Volume per atom, lattice parameter c and lattice parameter b of crystals of space group Pccm

The table below lists the volume per atom, lattice parameter c and lattice parameter b of 7 crystals of space group Pccm, all calculated with PBE in GPAW 26.7.0.

```json
[
  {"crystal": "KNaH2S2", "volume per atom (Å³)": 24.9, "c (Å)": 8.006, "b (Å)": 7.6551},
  {"crystal": "NaAgH2S2", "volume per atom (Å³)": 20.6, "c (Å)": 7.155, "b (Å)": 6.4038},
  {"crystal": "NaCuTe2H2", "volume per atom (Å³)": 25.4, "c (Å)": 7.044, "b (Å)": 6.6798},
  {"crystal": "NaLiH2S2", "volume per atom (Å³)": 19.4, "c (Å)": 6.738, "b (Å)": 6.2843},
  {"crystal": "NaCuH2Se2", "volume per atom (Å³)": 20.4, "c (Å)": 6.725, "b (Å)": 6.5306},
  {"crystal": "NaCuH2S2", "volume per atom (Å³)": 17.1, "c (Å)": 6.477, "b (Å)": 6.5366},
  {"crystal": "NaCuH2O2", "volume per atom (Å³)": 9.8, "c (Å)": 6.266, "b (Å)": 5.8176}
]
```

Crystals with a larger lattice parameter c tend to have a larger volume per atom as well, though the rule is not without exceptions. The tendency does not hold for KNaH2S2 and NaCuTe2H2. Here the crystal with the larger lattice parameter c, KNaH2S2 (8.006 Å against 7.044 Å), has the smaller volume per atom: 24.9 Å³ against 25.4 Å³.

Along the series NaCuH2O2 6.266 Å, NaCuH2S2 6.477 Å, NaCuH2Se2 6.725 Å, in which a single element moves down its group, the lattice parameter c goes up with every step. The largest lattice parameter c in the table belongs to KNaH2S2 (8.006 Å), the smallest to NaCuH2O2 (6.266 Å). Taking the 4 crystals that contain copper on their own, we find a mean lattice parameter c of 6.628 Å. For the remaining crystals the mean is 7.300 Å.